Listed below are the elastic constant C33, bulk modulus and Young's modulus of 19 crystals of space group P-4m2, as calculated with MACE-MPA-0 in MACE.

| crystal | C33 (GPa) | bulk modulus (GPa) | Young's modulus (GPa) |
|---|---|---|---|
| Mg2CdAs2 | 90.3 | 53 | 57.0 |
| InAlSb2 | 62.2 | 46 | 52.9 |
| GaAlSb2 | 72.7 | 52 | 66.2 |
| Mg3CdO4 | 126.3 | 101 | 100.4 |
| Ga3CuP2Te2 | 90.7 | 61 | 73.9 |
| VWC2 | 222.6 | 187 | 79.6 |
| TiCo8Mo3 | 276.3 | 181 | 201.1 |
| Zn2SeO | 88.8 | 80 | 75.3 |
| AlIn2AuSb4 | 53.3 | 45 | 37.3 |
| Ti2MnAl2FeCu2 | 167.4 | 124 | 156.6 |
| Co3Cu3Sb2 | 201.7 | 139 | 138.9 |
| Si3Ge4Pb | 78.2 | 57 | 65.7 |
| Cu2SeO | 147.8 | 76 | 26.5 |
| Co3Ni3CuPt | 297.1 | 202 | 264.6 |
| MnFeCo2Ni4 | 260.1 | 185 | 249.3 |
| Ga2PN | 120.1 | 80 | 92.9 |
| Mn2NCl | 177.2 | 69 | 56.7 |
| Fe2Co3Ni3 | 259.5 | 180 | 225.0 |
| KYMgN2 | 60.8 | 43 | 53.5 |

Crystals with a higher bulk modulus mostly have a higher elastic constant C33 as well, though the rule does not hold for every pair. One exception is Mg3CdO4: its bulk modulus is higher than that of Mn2NCl (101 GPa against 69 GPa), yet its elastic constant C33 is lower, at 126.3 GPa against 177.2 GPa. At the top end of the bulk modulus range stands Co3Ni3CuPt with 202 GPa. The bottom end is KYMgN2 with 43 GPa.